The table below lists the volume per atom, shear modulus and transverse speed of sound of 10 crystals of space group Cm, all calculated with PET-OMat-S+D3(BJ) in UPET.

| crystal | volume per atom (Å³) | shear modulus (GPa) | transverse speed of sound (km/s) |
|---|---|---|---|
| AlGaInAs3 | 24.6 | 32 | 2.564 |
| MgMnSe2 | 25.2 | 13 | 1.847 |
| Cd4HgTe2Se3 | 31.1 | 12 | 1.431 |
| Sc2AlIn2N5 | 11.2 | 119 | 4.392 |
| Mg5PbTe2Se4 | 29.2 | 10 | 1.537 |
| In4B3P7 | 18.4 | 50 | 3.317 |
| Cd5HgSeS5 | 25.9 | 15 | 1.687 |
| GaIn2SbAs2 | 28.6 | 26 | 2.152 |
| AlGa4AsP4 | 20.7 | 48 | 3.430 |
| Na4SeS5 | 20.6 | 12 | 2.164 |

Of the crystals in the table, Sc2AlIn2N5 has the highest transverse speed of sound, 4.392 km/s, and Cd4HgTe2Se3 has the lowest, 1.431 km/s. In most cases, the crystal with the higher transverse speed of sound has the smaller volume per atom.

Compare AlGaInAs3 with Na4SeS5. Although AlGaInAs3 has the higher transverse speed of sound of the two (2.564 km/s against 2.164 km/s), its volume per atom of 24.6 Å³ is larger than the 20.6 Å³ of Na4SeS5. Averaged over the 3 crystals that contain aluminium, the transverse speed of sound is 3.462 km/s. For the remaining crystals the average is 2.019 km/s. With a transverse speed of sound of 2.152 km/s and 2.164 km/s, GaIn2SbAs2 and Na4SeS5 are almost alike in this respect. Their volume per atom is not: 28.6 Å³ against 20.6 Å³.